### Crystals that contain selenium, with Young's modulus, volume per atom and Poisson's ratio

Given below are Young's modulus, volume per atom and Poisson's ratio of 18 crystals that contain selenium, as calculated with PET-OMat-S+D3(BJ) using UPET.

| crystal | Young's modulus (GPa) | volume per atom (Å³) | Poisson's ratio |
|---|---|---|---|
| ZrHf3Se3S5 (Cm) | 66.02 | 22.8 | 0.2189 |
| Ga4Te3Se (P3m1) | 37.59 | 28.6 | 0.2384 |
| AlSe (P6_3mc) | 44.56 | 24.6 | 0.2395 |
| WMoTe2Se2 (Pm) | 75.11 | 22.5 | 0.2501 |
| Mo2TeSe3 (Cm) | 85.62 | 21.0 | 0.2505 |
| Bi2Sb4Te6Se3 (C2/m) | 40.14 | 30.7 | 0.2651 |
| CsRbK2Se6 (Cm) | 22.55 | 32.4 | 0.2774 |
| ZrSn3Se5S3 (Pm) | 46.52 | 24.4 | 0.2788 |
| Sn2Se3S (Cm) | 48.78 | 25.1 | 0.2817 |
| In4TeSe2S (Pm) | 33.52 | 30.3 | 0.2818 |
| Sn2Se3S (P2_1/m) | 48.75 | 25.1 | 0.2821 |
| BiSbTeSe2 (P2/m) | 46.91 | 29.1 | 0.2850 |
| Sn3Se5S (R3) | 48.85 | 25.3 | 0.2862 |
| MgAlSe2I (P2/m) | 44.32 | 26.7 | 0.2945 |
| Mg3Zn3TeSe5 (P31m) | 49.55 | 25.2 | 0.3433 |
| CdSe (zinc blende) | 39.48 | 28.7 | 0.3678 |
| Cd4HgTe2Se3 (Cm) | 34.22 | 31.1 | 0.3720 |
| Cd4TeSeS2 (Cm) | 37.13 | 28.3 | 0.3755 |

The largest volume per atom is found for CsRbK2Se6 (32.4 Å³), the smallest for Mo2TeSe3 (21.0 Å³). A higher Young's modulus mostly goes with a smaller volume per atom here. Against this trend, the volume per atom of Sn3Se5S (25.3 Å³) is larger than that of AlSe (24.6 Å³), even though the Young's modulus of Sn3Se5S (48.85 GPa) is higher than that of AlSe (44.56 GPa). The mean volume per atom is 29.4 Å³ for the 3 crystals that contain cadmium and 26.3 Å³ for all others.